### Table of mean nearest-neighbour distance, formation energy and density for crystals that contain tin

Using VASP, the mean nearest-neighbour distance, formation energy and density of the 12 crystals that contain tin collected in this table were computed with PBE. The column of mean atomic masses is derived from the formulas rather than computed.

```
crystal       structure  mean nearest-neighbour distance (Å)  mean atomic mass (u)  formation energy (eV/atom)  density (g/cm³)
Ge3Sn3C2            R3m                                 2.28                  74.8                       0.458            6.031
Si6Ge4SnPbC4         Pm                                 2.08                  52.1                       0.407            5.011
Si8GeSn             R3m                                 2.39                  41.6                       0.077            3.128
Al13Co2Sn          Amm2                                 2.63                  36.7                       0.027            3.775
CuAu2Sn3         Cmc2_1                                 2.76                 135.6                      -0.134           10.081
YMn6Ge4Sn2        P-6m2                                 2.65                  72.8                      -0.204            7.687
Sc2Ag2Sn         P4/mbm                                 2.85                  84.9                      -0.361            6.699
SrSn2            P4_332                                 3.09                 108.3                      -0.381            5.068
MgSn4Te2Se3          Cm                                 2.89                  99.1                      -0.477            5.688
MgSnPb4Se5S          Pm                                 2.90                 116.6                      -0.631            6.943
BaSnS3             Imma                                 2.70                  70.4                      -1.011            4.485
ZrGe2SnO8           P-1                                 1.93                  40.3                      -1.938            6.444
```

In most cases, a larger mean nearest-neighbour distance goes together with a higher mean atomic mass. An exception is Al13Co2Sn: its mean nearest-neighbour distance (2.63 Å) is larger than that of Si6Ge4SnPbC4 (2.08 Å), yet its mean atomic mass, 36.7 u, is lower than that of Si6Ge4SnPbC4 (52.1 u). Across the table, the mean nearest-neighbour distance ranges from 1.93 Å for ZrGe2SnO8 to 3.09 Å for SrSn2.